## Crystals of the NiAs type: formation energy, mean nearest-neighbour distance and lattice parameter c

We calculated the formation energy, mean nearest-neighbour distance and lattice parameter c of 7 crystals of the NiAs type with rSCAN. The calculations used GPAW. The table gives the results.

| crystal | formation energy (eV/atom) | mean nearest-neighbour distance (Å) | c (Å) |
|---|---|---|---|
| SiGe | 0.4732 | 2.6142 | 5.80 |
| SnSb | 0.0704 | 3.0857 | 7.45 |
| GaP | -0.0079 | 2.5682 | 6.03 |
| PdSb | -0.4198 | 2.7604 | 5.65 |
| ZnSe | -0.5040 | 2.6633 | 6.12 |
| TiSb | -0.5746 | 2.8004 | 6.20 |
| CdSe | -0.6062 | 2.8523 | 6.65 |

The lattice parameter c is largest for SnSb, at 7.45 Å, and smallest for PdSb, at 5.65 Å. A trend links the two properties. When the mean nearest-neighbour distance is larger, the lattice parameter c is usually larger as well. Compare PdSb with GaP. The mean nearest-neighbour distance of PdSb is larger, at 2.7604 Å against 2.5682 Å. But its lattice parameter c is smaller, at 5.65 Å against 6.03 Å.